Computed mean nearest-neighbour distance, band gap and formation energy for crystals that contain zinc

Below are calculated mean nearest-neighbour distance, band gap and formation energy for 10 crystals that contain zinc. The values come from r2SCAN calculations run in VASP.

```
crystal       structure  mean nearest-neighbour distance (Å)  band gap (eV)  formation energy (eV/atom)
Zn3CdO4            R-3m                                2.172          0.870                     -1.4524
ZrZnN2             P3m1                                2.038          2.479                     -1.1677
ZnAg2SnS4           I-4                                2.401          0.955                     -0.5041
Zn2Hg2SnS5         Imm2                                2.434          0.872                     -0.4818
ZnGa2Te4            I-4                                2.643          1.472                     -0.4696
ZnCu2GeTeSe3         P1                                2.430          0.273                     -0.3794
CsZnBi           P4/nmm                                3.187          0.000                     -0.3413
ZnHg4Te5            R3m                                2.787          0.000                     -0.2523
Lu2Zn17            R-3m                                2.582          0.000                     -0.2351
ZnPb3          P6_3/mmc                                3.324          0.000                      0.1616
```

ZnPb3 has the highest formation energy in the table (0.1616 eV/atom), and Zn3CdO4 has the lowest formation energy (-1.4524 eV/atom). Crystals with a larger mean nearest-neighbour distance tend to have a higher formation energy as well. CsZnBi has a larger mean nearest-neighbour distance than Lu2Zn17, 3.187 Å against 2.582 Å, but a lower formation energy, -0.3413 eV/atom against -0.2351 eV/atom. This runs against the trend.

Whether every crystal here can be synthesised is not established by the calculations, and some are purely hypothetical.